### Table of crystals of space group C2/m: density, Debye temperature and Young's modulus

Below, the density, Debye temperature and Young's modulus of 12 crystals of space group C2/m are shown. These values were obtained from MACE-MPA-0 calculations in MACE 0.3.16.

```
crystal,density (g/cm³),elastic Debye temperature (K),Young's modulus (GPa)
Na6CdSn2,3.04,159,17.4
Li4ZnGeO4,3.54,490,95.7
SrLaGa8,6.12,229,57.7
TiRuSb2O6,6.21,335,93.7
InAg7O4,6.79,62,4.7
CsNdNi4As4,6.83,213,54.0
MnPbTe2,7.22,174,49.7
Li2TaBiN4,8.00,380,140.2
Fe3Pd,8.72,290,99.0
Zr2Hf4NbN7,10.95,494,324.9
Hf4CoCu,12.66,257,137.3
ScMnAu4,13.60,232,120.8
```

Crystals with a higher density mostly have a higher Young's modulus as well. This is a tendency, not a strict rule. MnPbTe2 is an exception. Its density is higher than that of Li4ZnGeO4 (7.22 g/cm³ against 3.54 g/cm³). Yet its Young's modulus, 49.7 GPa, is lower than that of Li4ZnGeO4, 95.7 GPa. The tendency is likewise broken by InAg7O4 and SrLaGa8. For InAg7O4, a density of 6.79 g/cm³ is obtained. For SrLaGa8, 6.12 g/cm³ is obtained. So InAg7O4 has the higher density. Its Young's modulus of 4.7 GPa is still lower than that of SrLaGa8 (57.7 GPa).